## Crystals that contain aluminium: minimum direct gaps

The minimum direct gaps of 12 crystals that contain aluminium were calculated with RPBE+D3 in GPAW and are gathered in the table that follows. The crystal structures used here had been relaxed beforehand with PBEsol. Mean atomic masses are listed for reference. They follow from the formulas rather than from the calculations.

```json
[
  {"crystal": "Al3GaO6", "structure": "R3", "minimum direct gap (eV)": 5.00, "mean atomic mass (u)": 24.7},
  {"crystal": "GaAlN2", "structure": "Cm", "minimum direct gap (eV)": 3.11, "mean atomic mass (u)": 31.2},
  {"crystal": "AlBAsN", "structure": "R3m", "minimum direct gap (eV)": 0.69, "mean atomic mass (u)": 31.7},
  {"crystal": "AlGa3O6", "structure": "Cm", "minimum direct gap (eV)": 2.75, "mean atomic mass (u)": 33.2},
  {"crystal": "Al2GaP3", "structure": "Imm2", "minimum direct gap (eV)": 2.00, "mean atomic mass (u)": 36.1},
  {"crystal": "Al2AsP", "structure": "Pm", "minimum direct gap (eV)": 1.47, "mean atomic mass (u)": 40.0},
  {"crystal": "AlGa2P3", "structure": "I-4m2", "minimum direct gap (eV)": 1.89, "mean atomic mass (u)": 43.2},
  {"crystal": "Al2GaInP4", "structure": "Amm2", "minimum direct gap (eV)": 1.50, "mean atomic mass (u)": 45.3},
  {"crystal": "AlAs", "structure": "wurtzite", "minimum direct gap (eV)": 1.86, "mean atomic mass (u)": 51.0},
  {"crystal": "Al2SbP", "structure": "P3m1", "minimum direct gap (eV)": 0.37, "mean atomic mass (u)": 51.7},
  {"crystal": "GaAlAs2", "structure": "R3m", "minimum direct gap (eV)": 0.98, "mean atomic mass (u)": 61.6},
  {"crystal": "Al2GaInSb4", "structure": "Amm2", "minimum direct gap (eV)": 0.28, "mean atomic mass (u)": 90.7}
]
```

The minimum direct gap and the mean atomic mass largely move against each other, and a lower mean atomic mass is found mostly among the crystals whose minimum direct gap is larger. Compare AlGa2P3 with AlBAsN. The former has the larger minimum direct gap, 1.89 eV against 0.69 eV, but its mean atomic mass is higher, 43.2 u against 31.7 u. The minimum direct gap ranges from 0.28 eV for Al2GaInSb4 to 5.00 eV for Al3GaO6.